## Table of distance to the site's neighbours and change in volume per atom for point defects in crystals that contain copper

For 12 point defects in crystals that contain copper, the table gives the distance to the site's neighbours and change in volume per atom as calculated in SevenNet at the SevenNet-l3i5 level.

| crystal | crystal structure | defect | mean distance to neighbours (Å) | change in volume (%) |
|---|---|---|---|---|
| Zn2GaCuSe4 | I-42m | Hg-doped, cell of 32 atoms | 2.6823 | 2.608 |
| GaCuTe2 | R-3m | Ag-doped, cell of 28 atoms | 2.9170 | 1.606 |
| Zn2AlCuTe4 | I-42m | In-doped, cell of 40 atoms | 2.8272 | 1.084 |
| YCu | CsCl type | 3.7% La | 3.1188 | 0.589 |
| Cu2PdO4 | I4_1/a | N-doped, cell of 28 atoms | 1.9693 | 0.521 |
| Ba2Cu2SbP | P-6m2 | Sn-doped, cell of 24 atoms | 2.5470 | 0.317 |
| InCuPt2 | P4/mmm | 25% Sn | 2.8210 | 0.104 |
| CoCuPt2 | Pmmm | 12.5% Pd | 2.6691 | −0.113 |
| CuI | zinc blende | Br-doped, cell of 32 atoms | 2.5676 | −0.801 |
| InCuSe2 | I-42d | Ru-doped, cell of 32 atoms | 2.4257 | −2.231 |
| CuSe2 | Pa-3 | 12.5% S | 2.4058 | −2.300 |
| Cu2O | Pn-3m | H-doped, cell of 24 atoms | 1.6543 | −4.322 |

The change in volume per atom is largest for Hg-doped Zn2GaCuSe4, at 2.608 %, and smallest for H-doped Cu2O, at −4.322 %. There is a tendency for the change in volume per atom to be larger when the distance to the site's neighbours is larger. The tendency does not hold for Br-doped CuI and N-doped Cu2PdO4. Although Br-doped CuI has a larger distance to the site's neighbours (2.5676 Å against 1.9693 Å), its change in volume per atom of −0.801 % is smaller than the 0.521 % of N-doped Cu2PdO4.